**Table of elastic constant C12 and volume per atom: crystals that contain aluminium**

The table below lists the elastic constant C12 and volume per atom of 10 crystals that contain aluminium, as calculated with PBEsol in VASP. Note the difference in kind: the mean atomic mass comes from the formula, not from the calculations.

```
crystal,structure,C12 (GPa),volume per atom (Å³),mean atomic mass (u)
SrAlSn,P-6m2,43,28.2,78
NbAl2,P6/mmm,125,16.0,49
AlIn2N3,P6_3mc,107,13.8,50
Al5Mo,P6_322,65,15.2,38
Al3CuAs2S2,P-4m2,37,20.4,45
Sc5AlN6,P-3m1,118,10.7,28
Al3GaSb2As2,R3m,39,26.0,68
Al2InP3,P3m1,52,22.0,44
Al4AsP3,I-42m,63,21.0,34
AlNi,WC type,113,12.2,43
```

The elastic constant C12 ranges from 37 GPa for Al3CuAs2S2 to 125 GPa for NbAl2. By and large, the elastic constant C12 falls as the volume per atom rises in this table, so that a larger volume per atom usually means a lower elastic constant C12. Not every pair fits, however. For SrAlSn and Al3CuAs2S2 the volume per atom is 28.2 Å³ and 20.4 Å³, and the elastic constant C12 is 43 GPa and 37 GPa, so the larger volume per atom here goes with the higher elastic constant C12. Likewise, NbAl2 and AlIn2N3 do not follow the pattern. The volume per atom of NbAl2 is larger than that of AlIn2N3 (16.0 Å³ and 13.8 Å³ respectively), whereas its elastic constant C12 is higher (125 GPa against 107 GPa). The 3 crystals that contain arsenic have a mean elastic constant C12 of 46 GPa, the others one of 89 GPa.